Calculations with r2SCAN+D3(BJ), performed in the unnamed code, provide the Young's modulus, elastic constant C13 and elastic constant C11 of the 13 crystals of three elements shown below.

```
crystal  structure  Young's modulus (GPa)  C13 (GPa)  C11 (GPa)
YInO3          R32                  170.0      115.3      276.4
MoSiSn      P3_212                  262.4      109.5      293.3
ScInN2        R-3m                  304.7      102.8      408.1
MgSnO3         R-3                  221.4       88.3      313.6
SrCa2F6     I4/mmm                  105.5       50.8      135.9
AgInTe2      I-42d                   37.8       38.8       55.3
PtTeSe       P-3m1                   80.6       34.0      171.8
WMoSe4       P-6m2                   91.3       11.2      195.3
WMoS4        P-6m2                  104.5       10.1      245.9
ScSiTe3      P-31m                   42.2        9.5       80.5
Ga2TeSe      P-6m2                   45.0        9.4       90.2
TaMoS4       P-6m2                   87.1        8.4      218.4
ScSiS3       P-31m                   52.6        8.1      126.1
```

Of the crystals listed, YInO3 has the highest elastic constant C13, at 115.3 GPa, and ScSiS3 has the lowest, at 8.1 GPa. Across the table, the elastic constant C13 is usually higher where the Young's modulus is higher. Against this tendency, the elastic constant C13 of TaMoS4 is lower than that of AgInTe2, 8.4 GPa as opposed to 38.8 GPa, even though TaMoS4 has the higher Young's modulus of the two (87.1 GPa as opposed to 37.8 GPa). Separating the 3 crystals that contain indium from the rest gives mean elastic constant C13 values of 85.6 GPa and 33.9 GPa respectively.